In this section we look at 9 crystals that contain hafnium, whose density of states near the Fermi level and formation energy were calculated with r2SCAN in the unnamed plane-wave code and are given in the table below.

```
crystal,structure,DOS within 0.2 eV of the Fermi level (states/eV per atom),formation energy (eV/atom)
HfTaN2,P4/nmm,0.311,-1.43
HfTaNb2C4,P4/mmm,0.298,-0.82
HfAu7Pt,Imm2,0.448,-0.22
HfWSiGe,Pmmm,0.523,-0.03
HfTi2VSi4,Pmmm,0.542,-0.42
ZrHfC2,I4_1/amd,0.121,-1.10
HfTi,Cm,0.878,0.04
HfTi2N3,P-3m1,0.360,-1.90
Hf2TiTaN2,Amm2,0.389,-1.27
```

We can see a general tendency here: where the density of states near the Fermi level is higher, the formation energy is mostly higher as well. HfTi2N3 is one case that doesn't fit. Its density of states near the Fermi level of 0.360 states/eV per atom is higher than the 0.121 states/eV per atom of ZrHfC2. Its formation energy of -1.90 eV/atom is lower than the -1.10 eV/atom of ZrHfC2.

A further exception appears when we compare Hf2TiTaN2 with HfTaNb2C4. Although Hf2TiTaN2 has a higher density of states near the Fermi level than HfTaNb2C4, 0.389 states/eV per atom as opposed to 0.298 states/eV per atom, its formation energy is lower, at -1.27 eV/atom compared with -0.82 eV/atom. Of the crystals in the table, HfTi has the highest formation energy, 0.04 eV/atom, and HfTi2N3 the lowest, -1.90 eV/atom.